The table below lists the surface energy, work function and mean nearest-neighbour distance of 7 films with (001) faces, all calculated with r2SCAN in VASP.

| crystal | crystal structure | film | surface energy (J/m²) | work function (eV) | mean nearest-neighbour distance (Å) |
|---|---|---|---|---|---|
| PdF2(001) | rutile | 6.9 Å | 0.7 | 5.343 | 1.999 |
| AlMoB(001) | Cmcm | 7.7 Å | 3.0 | 4.397 | 2.147 |
| ZrC(001) | rock salt | 7.0 Å | 1.7 | 3.725 | 2.290 |
| IrGe(001) | Pnma | 12.5 Å | 1.6 | 4.704 | 2.463 |
| TiSiGe(001) | P2/c | 8.4 Å | 1.7 | 4.378 | 2.482 |
| In3Ru(001) | P4_2/mnm | 3.6 Å | 1.3 | 4.186 | 2.695 |
| Yb(001) | fcc | 10.7 Å | 0.5 | 2.619 | 3.799 |

- Of all the crystals in the table, PdF2(001) has the largest work function, at 5.343 eV, and Yb(001) has the smallest, at 2.619 eV.
- The mean nearest-neighbour distance and the work function are broadly linked in an inverse way, in that crystals with a larger mean nearest-neighbour distance mostly show a smaller work function.
- The tendency does not hold everywhere. Compared with ZrC(001), TiSiGe(001) has a larger mean nearest-neighbour distance (2.482 Å against 2.290 Å) but a larger work function (4.378 eV against 3.725 eV).